Using Quantum ESPRESSO with PBEsol, the mean nearest-neighbour distance and formation energy were calculated for 7 crystals of space group Pmn2_1, and the table below gives the values. Unlike the other columns, the mean atomic mass is not calculated but follows directly from the formula.

```
crystal,mean nearest-neighbour distance (Å),formation energy (eV/atom),mean atomic mass (u)
TiNiSi2,2.40,-0.63,41
ZrTiN,2.13,-1.40,51
Al2AsP,2.39,-0.50,40
B2AsN,1.70,-0.02,28
ZrPtSi2,2.57,-0.80,86
VMnP2,2.30,-0.79,42
ZrPtGe2,2.59,-0.63,108
```

Of all the entries, ZrPtGe2 reaches the largest mean nearest-neighbour distance and B2AsN the smallest mean nearest-neighbour distance, at 2.59 Å and 1.70 Å respectively. Where the mean atomic mass is higher, the mean nearest-neighbour distance is mostly larger too. For ZrTiN and TiNiSi2 the tendency does not hold. With 51 u, the mean atomic mass of ZrTiN is higher than the 41 u of TiNiSi2, yet its mean nearest-neighbour distance, 2.13 Å, is smaller than 2.40 Å.